# Crystals that contain bismuth and their calculated density, mean nearest-neighbour distance, effective hole mass and formation energy

Listed below are the calculated density, mean nearest-neighbour distance, effective hole mass and formation energy of 12 crystals that contain bismuth. The calculations were done with PBE in VASP.

```
crystal,structure,density (g/cm³),mean nearest-neighbour distance (Å),hole mass (mₑ),formation energy (eV/atom)
ScAlGaBiO6,R3,6.6,1.999,1.88,-2.31
ZnBi2S4,I-42d,5.5,2.495,2.43,-0.42
KScTaBiO6,P4mm,5.8,2.154,1.28,-2.19
RbKBi2O4,C2,5.8,2.287,1.53,-1.37
LaGa2BiO6,P-3m1,6.8,2.037,2.43,-2.02
Al8Bi2Sb3As3,Fmm2,4.5,2.584,0.12,-0.19
Cs2Mg2BiSb,P4mm,4.6,3.286,0.46,-0.53
ZnCdBi4S8,I-4,5.6,2.552,1.35,-0.39
LuY2Bi3O9,P31m,8.5,2.306,0.59,-2.33
YFeBi2O6,R3,7.5,2.135,3.29,-1.76
Bi3AsO7,P-1,8.3,2.008,1.92,-1.23
ScInBi2O6,R3,7.7,2.153,4.34,-1.87
```

Looking down the table, one sees that the density mostly runs opposite to the mean nearest-neighbour distance: crystals with a larger mean nearest-neighbour distance usually have a lower density. A comparison of LuY2Bi3O9 with ScAlGaBiO6 runs against this tendency: LuY2Bi3O9 has a larger mean nearest-neighbour distance (2.306 Å against 1.999 Å), and yet its density, 8.5 g/cm³, is higher than the 6.6 g/cm³ of ScAlGaBiO6. Among the crystals in the table, Cs2Mg2BiSb has the largest mean nearest-neighbour distance (3.286 Å) and ScAlGaBiO6 has the smallest mean nearest-neighbour distance (1.999 Å).